Lattice parameter c and bulk modulus of crystals of space group Fmm2 that contain carbon

The table below lists the lattice parameter c and bulk modulus of 11 crystals of space group Fmm2 that contain carbon, all calculated with MACE-MPA-0 in MACE.

| crystal | c (Å) | bulk modulus (GPa) |
|---|---|---|
| Ta2V2CN3 | 9.9999 | 293 |
| Ta2W2CN3 | 10.0294 | 343 |
| Ti2W2C3N | 10.1515 | 331 |
| Ta2V2C3N | 10.1615 | 291 |
| Nb4CN3 | 10.3198 | 360 |
| Si2GeSn2C3 | 10.4072 | 139 |
| Nb4C3N | 10.5183 | 316 |
| TaNb7C8 | 10.5961 | 330 |
| Si2GePb2C3 | 10.8770 | 110 |
| Si2Ge3Sn2C | 11.4011 | 60 |
| Si2Ge3Pb2C | 12.2087 | 51 |

There is a general tendency in the table for a higher bulk modulus to go with a smaller lattice parameter c, although it does not hold for every pair. Nb4CN3 goes against this: its bulk modulus is higher than that of Ta2V2CN3 (360 GPa against 293 GPa), yet its lattice parameter c is larger (10.3198 Å against 9.9999 Å).